**Films with (10-11) faces: work function and density of states near the Fermi level**

The table below lists the work function and density of states near the Fermi level of 7 films with (10-11) faces, all of which I calculated with PBE in CP2K.

\begin{tabular}{lrrrr}
\hline
crystal & crystal structure & film & work function (eV) & DOS within 0.2 eV of the Fermi level (states/eV per atom) \\
\hline
GeSb2Te4(10-11) & R-3m & 11.2 Å & 4.811 & 0.4 \\
Bi(10-11) & R-3m & 18.9 Å & 4.308 & 0.2 \\
Zr(10-11) & – & 10 Å, Zr at the surface & 3.940 & 1.5 \\
IrRu(10-11) & R-3m & 7.0 Å & 5.123 & 1.1 \\
Ni3S2(10-11) & R32 & 8.1 Å & 4.652 & 0.6 \\
Te6Se(10-11) & – & 15 Å, Se at the surface & 5.558 & 0.5 \\
Te6S(10-11) & – & 15 Å, S at the surface & 5.939 & 0.5 \\
\hline
\end{tabular}

I find no clear connection between density of states near the Fermi level and work function among these crystals. Averaged over the 3 crystals that contain tellurium, the work function comes to 5.436 eV, against 4.506 eV for the rest. The largest work function in the table belongs to Te6S(10-11) (5.939 eV), the smallest to Zr(10-11) (3.940 eV).